Comparison of change in volume per atom and distance to the site's neighbours across point defects in crystals that contain silicon

Below are the change in volume per atom and distance to the site's neighbours of 8 point defects in crystals that contain silicon. Every value was computed with MACE-MPA-0 using MACE 0.3.16.

| crystal | crystal structure | defect | change in volume (%) | mean distance to neighbours (Å) |
|---|---|---|---|---|
| Si2GeN4 | I-42d | 12.5% In | 4.5 | 2.1109 |
| SiGe5N8 | Cc | S-doped, cell of 28 atoms | 2.2 | 2.2898 |
| TaSiC2 | P-4m2 | P-doped, cell of 32 atoms | 2.9 | 2.3055 |
| Si2Ge3Sn | Cm | 25% Al | 2.1 | 2.5317 |
| Si8Ge3Sn | Cm | In-doped, cell of 24 atoms | 2.6 | 2.5920 |
| Si2GeSn | Pmma | 12.5% As | -1.2 | 2.6263 |
| CaSi | Cmcm | 6.25% Sb | 1.4 | 2.7098 |
| Mo3Si | Pm-3n | 4.17% W | 0.0 | 2.8630 |

On the whole, crystals with a larger distance to the site's neighbours have a smaller change in volume per atom, though the trend is not strict. This does not hold for P-doped TaSiC2 and S-doped SiGe5N8. The distance to the site's neighbours of P-doped TaSiC2 is larger (2.3055 Å against 2.2898 Å), but its change in volume per atom of 2.9 % is larger than the 2.2 % of S-doped SiGe5N8. The distance to the site's neighbours ranges from 2.1109 Å for Si2GeN4 with 12.5% In up to 2.8630 Å for Mo3Si with 4.17% W.